Density of states near the Fermi level, distance to the site's neighbours and substitution energy for a set of tin-doped crystals

The table covers 7 tin-doped crystals. Their density of states near the Fermi level, distance to the site's neighbours and substitution energy were not measured but calculated, using PBE as implemented in the unnamed plane-wave code.

| crystal | crystal structure | defect | DOS within 0.4 eV of the Fermi level (states/eV per atom) | mean distance to neighbours (Å) | substitution energy (eV) |
|---|---|---|---|---|---|
| Tl | hcp | Sn-doped, −1% biaxial strain in the (0001) plane, cell of 36 atoms | 0.457 | 3.50 | 0.1 |
| La4BiSb | I4mm | Sn-doped, cell of 30 atoms | 1.230 | 3.40 | 0.9 |
| InSb | Cmcm | Sn-doped, cell of 24 atoms | 0.417 | 3.14 | 0.1 |
| GaAs | NiAs type | Sn-doped, cell of 36 atoms | 0.473 | 2.82 | 0.1 |
| In3Ni2 | P-3m1 | Sn-doped, cell of 30 atoms | 0.350 | 2.63 | -0.1 |
| NiSi | Pnma | Sn-doped, cell of 32 atoms | 0.298 | 2.59 | 1.3 |
| Ti2CN | P4/mmm | Sn-doped, cell of 32 atoms | 0.298 | 2.20 | 6.2 |

Of all entries, Sn-doped Tl had the largest distance to the site's neighbours, at 3.50 Å, and Sn-doped Ti2CN the smallest, at 2.20 Å. A higher density of states near the Fermi level tended to go with a larger distance to the site's neighbours in this table. Not every pair followed it. Sn-doped La4BiSb had a higher density of states near the Fermi level than Sn-doped Tl (1.230 states/eV per atom against 0.457 states/eV per atom), but a distance to the site's neighbours of 3.40 Å, which was smaller than the 3.50 Å of Sn-doped Tl.

All defects were treated as neutral. Their energies refer to atoms exchanged with the pure elements.